## Change in volume per atom, maximum gap near the Fermi level and distance to the site's neighbours for a set of point defects in crystals that contain selenium

We report the change in volume per atom, maximum gap near the Fermi level and distance to the site's neighbours of 8 point defects in crystals that contain selenium. The values were obtained from rev-vdW-DF2 calculations in VASP 6.6.1.

| crystal | crystal structure | defect | change in volume (%) | max. gap near the Fermi level (eV) | mean distance to neighbours (Å) |
|---|---|---|---|---|---|
| GeSe | Pnma | 6.25% Al | -0.98 | 0.3 | 2.4570 |
| GeSnSe2 | Pmn2_1 | I-doped, cell of 32 atoms | 0.78 | 0.4 | 3.1707 |
| Ga3InSe4 | P3m1 | Te-doped, cell of 32 atoms | 1.47 | 0.4 | 2.6592 |
| WMoSe3S | P3m1 | Br-doped, cell of 36 atoms | -0.29 | 0.5 | 2.6496 |
| ZrSnSeS3 | P3m1 | I-doped, cell of 24 atoms | 1.51 | 0.5 | 2.9642 |
| W4Te3Se5 | Cm | 10% P | -0.81 | 0.5 | 2.4063 |
| MoTeSe | P6_3mc | Sb-doped, cell of 24 atoms | -1.01 | 0.6 | 2.7928 |
| Sb2Se3 | Pnma | Hg-doped, cell of 40 atoms | -0.04 | 0.7 | 2.7329 |

Hg-doped Sb2Se3 shows the largest maximum gap near the Fermi level, 0.7 eV. At the other end, GeSe with 6.25% Al has the smallest maximum gap near the Fermi level, 0.3 eV. In this table, the maximum gap near the Fermi level and the distance to the site's neighbours show no clear relation.